## Films that contain indium: electron affinity, band gap and ionisation energy

I ran AM05 calculations in SIESTA for 9 films that contain indium, and the table collects their electron affinity, band gap and ionisation energy. The crystal structures were relaxed with PBEsol before these calculations.

<table>
<tr><th>crystal</th><th>crystal structure</th><th>film</th><th>electron affinity (eV)</th><th>band gap (eV)</th><th>ionisation energy (eV)</th></tr>
<tr><td>InHO2(100)</td><td>Pmn2_1</td><td>9.9 Å</td><td>4.746</td><td>1.649</td><td>6.40</td></tr>
<tr><td>In2O3(0001)</td><td>R-3c</td><td>9.7 Å</td><td>4.999</td><td>1.523</td><td>6.52</td></tr>
<tr><td>AlGa2In2As5(11-20)</td><td>R3m</td><td>8.3 Å</td><td>3.769</td><td>1.155</td><td>4.92</td></tr>
<tr><td>GaInSb2(11-20)</td><td>P3m1</td><td>8.9 Å</td><td>3.580</td><td>1.042</td><td>4.62</td></tr>
<tr><td>InAgGe2O6(11-20)</td><td>R-3</td><td>5.2 Å</td><td>4.639</td><td>0.983</td><td>5.62</td></tr>
<tr><td>GaInS3(010)</td><td>Cc</td><td>10.0 Å</td><td>4.823</td><td>0.606</td><td>5.43</td></tr>
<tr><td>In3SbP2(010)</td><td>Imm2</td><td>19.4 Å</td><td>3.976</td><td>0.478</td><td>4.45</td></tr>
<tr><td>In2AsN(11-20)</td><td>P3m1</td><td>7.7 Å</td><td>4.304</td><td>0.477</td><td>4.78</td></tr>
<tr><td>In5BiSb4(100)</td><td>Imm2</td><td>7.0 Å</td><td>4.154</td><td>0.178</td><td>4.33</td></tr>
</table>

Crystals with a higher ionisation energy mostly have a larger band gap as well, though not in every case. One case against the trend: for InAgGe2O6(11-20) the ionisation energy is 5.62 eV and the band gap is 0.983 eV, for AlGa2In2As5(11-20) the ionisation energy is 4.92 eV and the band gap is 1.155 eV. The higher ionisation energy here comes with the smaller band gap. I also found GaInS3(010) and GaInSb2(11-20) going against it. With 5.43 eV against 4.62 eV, GaInS3(010) has a higher ionisation energy than GaInSb2(11-20), while its band gap of 0.606 eV is smaller than that of GaInSb2(11-20), which is 1.042 eV.